This section reports the mean nearest-neighbour distance and surface energy of 15 films with (0001) faces. The values were computed at the CHGNet 0.3.0 level using the chgnet package.

| crystal | crystal structure | film | mean nearest-neighbour distance (Å) | surface energy (J/m²) |
|---|---|---|---|---|
| Si3N4(0001) | P6_3/m | 4.4 Å | 1.68 | 2.264 |
| SiO2(0001) | P3_221 | 5.5 Å | 1.58 | 2.157 |
| Ni(0001) | hcp | 12.1 Å | 2.47 | 1.714 |
| Mn3Ir(0001) | P6_3/mmc | 6.0 Å | 2.51 | 1.354 |
| Cu(0001) | P6_3/mmc | 10.3 Å | 2.53 | 0.847 |
| VSi2(0001) | P6_422 | 12.6 Å | 2.48 | 0.829 |
| In2O3(0001) | R-3c | 9.8 Å | 2.10 | 0.759 |
| NbGe2(0001) | P6_222 | 11.4 Å | 2.69 | 0.702 |
| Ti(0001) | hcp | 9.2 Å | 2.75 | 0.630 |
| CrSi2(0001) | P6_222 | 8.4 Å | 2.42 | 0.541 |
| Al(0001) | P6_3/mmc | 6.9 Å | 2.84 | 0.379 |
| Tl(0001) | hcp | 13.9 Å | 3.47 | 0.180 |
| Sb(0001) | R-3m | 3.7 Å | 2.89 | 0.172 |
| Mg2Au3(0001) | P-3m1 | 16.8 Å | 2.75 | 0.110 |
| WSn2(0001) | P6_222 | 7.5 Å | 2.78 | 0.109 |

- The surface energy ranges from 0.109 J/m² for WSn2(0001) to 2.264 J/m² for Si3N4(0001).
- The table shows a tendency for the mean nearest-neighbour distance to decrease as the surface energy increases.
- The tendency does not hold for Cu(0001) and CrSi2(0001). Of the two, Cu(0001) has the higher surface energy, at 0.847 J/m² compared with 0.541 J/m². Its mean nearest-neighbour distance, however, is larger: 2.53 Å compared with 2.42 Å.
- Mn3Ir(0001) and In2O3(0001) likewise do not follow the tendency. With 1.354 J/m², Mn3Ir(0001) has a higher surface energy than In2O3(0001), which reaches 0.759 J/m². The mean nearest-neighbour distance of Mn3Ir(0001) is nonetheless larger, at 2.51 Å against 2.10 Å.
- A mean surface energy of 1.448 J/m² is found for the 4 crystals that contain silicon. The rest of the table gives a mean of 0.632 J/m².